Values of ionisation energy, surface energy and electron affinity across films with (11-20) faces that contain arsenic

The table below lists the ionisation energy, surface energy and electron affinity of 8 films with (11-20) faces that contain arsenic, all calculated with PBEsol in GPAW 26.7.0.

```
crystal           crystal structure    film  ionisation energy (eV)  surface energy (J/m²)  electron affinity (eV)
AlGaInAs3(11-20)               P3m1  10.3 Å                    5.06                  0.638                   4.303
AlBBiAs(11-20)                  R3m   7.9 Å                    4.69                  0.744                   4.265
GaAl3As4(11-20)               P-3m1   5.6 Å                    5.12                  0.711                   5.086
In3Sb2As(11-20)                P3m1   9.0 Å                    4.70                  0.441                   3.963
GaIn2As3(11-20)                P3m1   4.2 Å                    5.18                  0.467                   3.661
KAsF6(11-20)                    R-3   7.4 Å                    9.61                  0.059                   4.302
In3AsPN(11-20)                 P3m1   4.0 Å                    5.36                  0.397                   3.835
CdSnAs2(11-20)                 R-3m   4.0 Å                    5.09                  0.407                   3.964
```

The highest ionisation energy belongs to KAsF6(11-20), with 9.61 eV, and the lowest ionisation energy to AlBBiAs(11-20), with 4.69 eV. On the whole, the ionisation energy goes down as the surface energy goes up. Expect some exceptions. For GaAl3As4(11-20) and In3Sb2As(11-20) the rule breaks down. The surface energy is 0.711 J/m² for GaAl3As4(11-20) and 0.441 J/m² for In3Sb2As(11-20), while the ionisation energy is 5.12 eV for GaAl3As4(11-20) and 4.70 eV for In3Sb2As(11-20), so the ionisation energy of GaAl3As4(11-20) is higher.